The following 9 crystals that contain gallium are listed with their bulk modulus, elastic constant C44, Grüneisen parameter and linear thermal expansion coefficient at 300 K, as calculated with PET-OMAD-S in the program UPET.

| crystal | bulk modulus (GPa) | C44 (GPa) | Grüneisen parameter at 300 K | linear thermal expansion at 300 K (×10⁻⁶/K) |
|---|---|---|---|---|
| GaSb (wurtzite) | 47.7 | 22.7 | 0.7 | 7.1 |
| SrGaSiH (P3m1) | 52.1 | 41.0 | 1.5 | 18.1 |
| HfGaNi2 (Heusler) | 161.9 | 44.5 | 2.3 | 14.1 |
| LiGaSi (half-Heusler) | 61.3 | 46.5 | 1.3 | 15.0 |
| NbGa3 (I4/mmm) | 122.6 | 61.1 | 2.3 | 16.0 |
| TiGaCu2 (Heusler) | 132.4 | 78.2 | 2.2 | 16.4 |
| GaMo3 (Pm-3n) | 230.9 | 102.1 | 1.7 | 6.5 |
| Al2GaInN4 (P-42m) | 173.5 | 119.2 | 0.7 | 3.3 |
| Al2GaN3 (I4/mmm) | 252.1 | 249.5 | 2.0 | 9.0 |

The elastic constant C44 generally follows the bulk modulus. A higher bulk modulus usually comes with a higher elastic constant C44, though not in every case. The trend does not hold everywhere. Compared with NbGa3, HfGaNi2 has a higher bulk modulus (161.9 GPa against 122.6 GPa), but its elastic constant C44 is lower (44.5 GPa against 61.1 GPa).